**Table of formation energy and minimum optical phonon frequency for crystals that contain tellurium**

Here are 18 crystals that contain tellurium with their formation energy and minimum optical phonon frequency. Every value comes from an r2SCAN+D3(BJ) calculation run in the unnamed code.

| crystal | formation energy (eV/atom) | min. optical phonon at Γ (cm⁻¹) |
|---|---|---|
| BiTeF (P6_3mc) | -1.206 | 10 |
| BiTeI (P6_3mc) | -0.533 | 16 |
| Mg4Hg2Te3Se3 (P3m1) | -0.883 | 17 |
| In4Te2SeS (P3m1) | -0.548 | 17 |
| BiTeBr (P6_3mc) | -0.644 | 18 |
| Ga2TeSe (P-6m2) | -0.519 | 18 |
| BiTeCl (P6_3mc) | -0.712 | 19 |
| Al4TeSeS2 (P3m1) | -0.782 | 22 |
| WTeSe (P-6m2) | -0.318 | 22 |
| BiSbTe3 (P2/m) | -0.199 | 35 |
| In2TeSe (R3m) | -0.540 | 37 |
| Bi4TeSe5 (Cm) | -0.393 | 39 |
| Sb4Te4SeS (P2/m) | -0.203 | 42 |
| Bi2TeS2 (R-3m) | -0.354 | 44 |
| ScSbTeSe2 (R3m) | -0.929 | 49 |
| AsTeI (P3m1) | -0.238 | 69 |
| Ti3Te5Se (R3) | -0.905 | 90 |
| SrPtTeO6 (P312) | -1.598 | 131 |

Sorting the crystals by formation energy does not bring any clear order to their minimum optical phonon frequencies. The series BiTeF 10 cm⁻¹, BiTeCl 19 cm⁻¹, BiTeBr 18 cm⁻¹, BiTeI 16 cm⁻¹ shows no steady trend in minimum optical phonon frequency down the group. SrPtTeO6 has the highest minimum optical phonon frequency in the table, at 131 cm⁻¹, and BiTeF the lowest, at 10 cm⁻¹.